**A table of band gap and effective electron mass for crystals that contain oxygen**

The table lists the band gap and effective electron mass of 12 crystals that contain oxygen, calculated with LDA in SIESTA 5.4.2. Before these calculations, the geometries were relaxed with PBEsol.

| crystal | band gap (eV) | electron mass (mₑ) |
|---|---|---|
| Sc2SiGeO7 (Cm) | 4.3 | 2.2 |
| ZrTiO4 (I4_1/a) | 3.1 | 1.9 |
| TiO2 (P6_222) | 3.3 | 1.1 |
| Sc2Si3N4O3 (P-42_1m) | 2.3 | 1.1 |
| TiSO (P2_13) | 1.2 | 1.0 |
| SiGeSn2O6 (R3) | 2.0 | 0.8 |
| ZrHf3O8 (C2/c) | 4.2 | 0.8 |
| Zr3Hf2O10 (C2/m) | 3.3 | 0.8 |
| Li2NbBiO6 (R3) | 1.5 | 0.6 |
| PbCO3 (Pnma) | 3.2 | 0.6 |
| Li2AlGaO4 (C2/m) | 4.8 | 0.5 |
| MgHfO3 (I4/mcm) | 2.0 | 0.3 |

Among these crystals, the band gap is largest for Li2AlGaO4 (4.8 eV) and smallest for TiSO (1.2 eV). Knowing the effective electron mass of a crystal in this set says little about its band gap. With LDA, calculated band gaps are usually smaller than the measured values.